The 11 point defects in crystals that contain aluminium in the following table are characterised by their change in volume per atom, density of states near the Fermi level and distance to the site's neighbours, each value being the result of a calculation with r2SCAN in VASP.

| crystal | crystal structure | defect | change in volume (%) | DOS within 0.4 eV of the Fermi level (states/eV per atom) | mean distance to neighbours (Å) |
|---|---|---|---|---|---|
| Al2Cu | CdI2 type | 25% Zn | -2.0 | 0.3 | 2.72 |
| Zr2Al4C5 | R-3m | 8.33% Cd | 2.1 | 0.2 | 2.28 |
| NbAl3 | I4/mmm | Ga-doped, cell of 36 atoms | -0.1 | 0.1 | 2.82 |
| CaAl2 | cubic Laves | Sn-doped, cell of 24 atoms | 1.5 | 0.4 | 2.93 |
| Al3Ni | R-3m | 16.7% Cd | 5.4 | 0.4 | 2.73 |
| LaAl3Ag | I4mm | Si-doped, cell of 45 atoms | -0.5 | 0.3 | 2.62 |
| InAlSb2 | Cm | Pb-doped, cell of 36 atoms | 1.0 | 0.4 | 3.40 |
| Ta3Al5 | P4/mmm | 10% Si | -0.9 | 0.4 | 2.82 |
| Sc2Al | P6_3/mmc | Si-doped, cell of 36 atoms | -0.9 | 1.0 | 3.05 |
| Al5Co2 | P6_3/mmc | Pb-doped, cell of 28 atoms | 3.8 | 0.3 | 2.70 |
| Al13Os4 | C2/m | 3.85% Ga | 0.0 | 0.2 | 2.74 |

The changes in volume per atom range from -2.0 % for Al2Cu with 25% Zn up to 5.4 % for Al3Ni with 16.7% Cd. As far as this set of crystals is concerned, the distance to the site's neighbours gives no clear indication of the change in volume per atom. Pb-doped Al5Co2, with a distance to the site's neighbours of 2.70 Å, and Al13Os4 with 3.85% Ga, with 2.74 Å, are hardly to be told apart by this measure, but their changes in volume per atom, 3.8 % and 0.0 %, are clearly different.